### Calculated mean nearest-neighbour distance and surface energy for films with (110) faces that contain tantalum

For 15 films with (110) faces that contain tantalum, the mean nearest-neighbour distance and surface energy were calculated with EAM using LAMMPS, and the results are collected in the table below.

```json
[
  {"crystal": "TaWMo(110)", "crystal structure": "Fmm2", "film": "6.6 Å", "mean nearest-neighbour distance (Å)": 2.686, "surface energy (J/m²)": 2.6},
  {"crystal": "TaMo2(110)", "crystal structure": "Fmmm", "film": "6.6 Å", "mean nearest-neighbour distance (Å)": 2.683, "surface energy (J/m²)": 2.5},
  {"crystal": "TaWMo2(110)", "crystal structure": "Heusler", "film": "9.1 Å", "mean nearest-neighbour distance (Å)": 2.724, "surface energy (J/m²)": 2.3},
  {"crystal": "TaW2Mo2(110)", "crystal structure": "I4/mmm", "film": "6.8 Å", "mean nearest-neighbour distance (Å)": 2.713, "surface energy (J/m²)": 2.3},
  {"crystal": "TaW(110)", "crystal structure": "CsCl type", "film": "4.6 Å", "mean nearest-neighbour distance (Å)": 2.751, "surface energy (J/m²)": 2.2},
  {"crystal": "TaMo(110)", "crystal structure": "CsCl type", "film": "13.6 Å", "mean nearest-neighbour distance (Å)": 2.763, "surface energy (J/m²)": 2.2},
  {"crystal": "Ta3Co2Mo(110)", "crystal structure": "Fmm2", "film": "4.3 Å", "mean nearest-neighbour distance (Å)": 2.602, "surface energy (J/m²)": 2.1},
  {"crystal": "Ta8Au(110)", "crystal structure": "I4/mmm", "film": "20.4 Å", "mean nearest-neighbour distance (Å)": 2.829, "surface energy (J/m²)": 2.1},
  {"crystal": "Ta8Co(110)", "crystal structure": "I4/mmm", "film": "13.5 Å", "mean nearest-neighbour distance (Å)": 2.757, "surface energy (J/m²)": 2.0},
  {"crystal": "TiTa4Mo5(110)", "crystal structure": "P4/mmm", "film": "4.5 Å", "mean nearest-neighbour distance (Å)": 2.716, "surface energy (J/m²)": 2.0},
  {"crystal": "Ta2CoMo(110)", "crystal structure": "Heusler", "film": "4.5 Å", "mean nearest-neighbour distance (Å)": 2.605, "surface energy (J/m²)": 2.0},
  {"crystal": "Ta(110)", "crystal structure": "bcc", "film": "9.4 Å", "mean nearest-neighbour distance (Å)": 2.785, "surface energy (J/m²)": 2.0},
  {"crystal": "TiTa3(110)", "crystal structure": "Fm-3m", "film": "7.0 Å", "mean nearest-neighbour distance (Å)": 2.800, "surface energy (J/m²)": 1.8},
  {"crystal": "TaCo2Ag(110)", "crystal structure": "Heusler", "film": "6.4 Å", "mean nearest-neighbour distance (Å)": 2.556, "surface energy (J/m²)": 1.5},
  {"crystal": "TiTaAl8(110)", "crystal structure": "P2/m", "film": "7.6 Å", "mean nearest-neighbour distance (Å)": 2.742, "surface energy (J/m²)": 1.1}
]
```

Within this set, knowing the mean nearest-neighbour distance of a crystal says little about its surface energy. A near match in mean nearest-neighbour distance, 2.751 Å for TaW(110) and 2.742 Å for TiTaAl8(110), does not carry over to the surface energy, which is 2.2 J/m² and 1.1 J/m² respectively.